For 15 crystals that contain arsenic, the volume per atom, band gap and density were calculated with PBEsol+D3, using GPAW. The results are gathered in the table below. Unlike the other columns, the mean atomic mass does not come from the calculations but from the formula of each crystal.

\begin{tabular}{lrrrrr}
\hline
crystal & structure & mean atomic mass (u) & volume per atom (Å³) & band gap (eV) & density (g/cm³) \\
\hline
LiMgAs & half-Heusler & 35 & 18.96 & 1.22 & 3.10 \\
Ga6AsP5 & P3m1 & 54 & 20.69 & 1.02 & 4.34 \\
Na3AsS4 & I-43m & 34 & 20.80 & 1.32 & 2.72 \\
Al2Ga2AsP3 & Amm2 & 45 & 20.83 & 1.25 & 3.60 \\
ZnSiAs2 & I-42d & 61 & 20.89 & 0.99 & 4.84 \\
Al2AsP & P3m1 & 40 & 21.41 & 1.49 & 3.10 \\
ZnGeAs2 & I-42d & 72 & 21.87 & 0.32 & 5.46 \\
GaAlAs2 & Pmn2\_1 & 62 & 22.63 & 1.23 & 4.52 \\
AlGa2As3 & Cc & 65 & 22.64 & 0.98 & 4.78 \\
Ga3AlAs4 & P3m1 & 67 & 22.64 & 0.66 & 4.91 \\
CdSiAs2 & I-42d & 73 & 23.11 & 0.76 & 5.22 \\
MgSiAs2 & P3m1 & 51 & 23.34 & 0.00 & 3.60 \\
GaInAsP & I2\_12\_12\_1 & 73 & 23.66 & 0.49 & 5.10 \\
Al4Sb3As & Amm2 & 69 & 27.10 & 0.50 & 4.20 \\
CsNa2As & Heusler & 63 & 27.70 & 0.65 & 3.80 \\
\hline
\end{tabular}

The band gap and the volume per atom tend to move in opposite directions: where the band gap is larger, the volume per atom is mostly smaller. The tendency is not without exceptions. Compare Al2AsP with LiMgAs: the band gap of Al2AsP, 1.49 eV, is larger than the 1.22 eV of LiMgAs, and yet the volume per atom of Al2AsP, 21.41 Å³, is larger than that of LiMgAs, 18.96 Å³. Among the crystals in the table, Al2AsP has the largest band gap (1.49 eV), and MgSiAs2 has the smallest band gap (0.00 eV).

Band gaps calculated with PBEsol+D3 are usually smaller than measured ones.